**Results for crystals that contain silver: band gap, density and volume per atom**

The table lists the band gap, density and volume per atom of 8 crystals that contain silver, calculated with GAM in VASP. Unlike the other columns, the mean atomic mass follows directly from the formula.

| crystal | structure | band gap (eV) | density (g/cm³) | volume per atom (Å³) | mean atomic mass (u) |
|---|---|---|---|---|---|
| Al2NiAg | Heusler | 0.00 | 6.39 | 14.331 | 55.13 |
| Al8NiAg7 | Pm-3m | 0.00 | 6.56 | 16.299 | 64.35 |
| AlAg | CsCl type | 0.00 | 6.57 | 17.046 | 67.43 |
| Al4Ni3Ag | Im-3m | 0.00 | 6.15 | 13.219 | 48.98 |
| In2CuAgS4 | I-4 | 0.48 | 4.48 | 24.498 | 66.16 |
| AlAgO2 | P6_3/mmc | 1.50 | 5.92 | 11.709 | 41.71 |
| LiIn2AgS4 | I-4 | 1.68 | 3.91 | 25.121 | 59.09 |
| AgPN2 | I-42d | 2.15 | 6.03 | 11.495 | 41.71 |

In most pairs, the crystal with the higher density has the smaller band gap. Compare AgPN2 with In2CuAgS4: the density is 6.03 g/cm³ against 4.48 g/cm³, while the band gap is 2.15 eV against 0.48 eV, so AgPN2 has the larger band gap despite the higher density.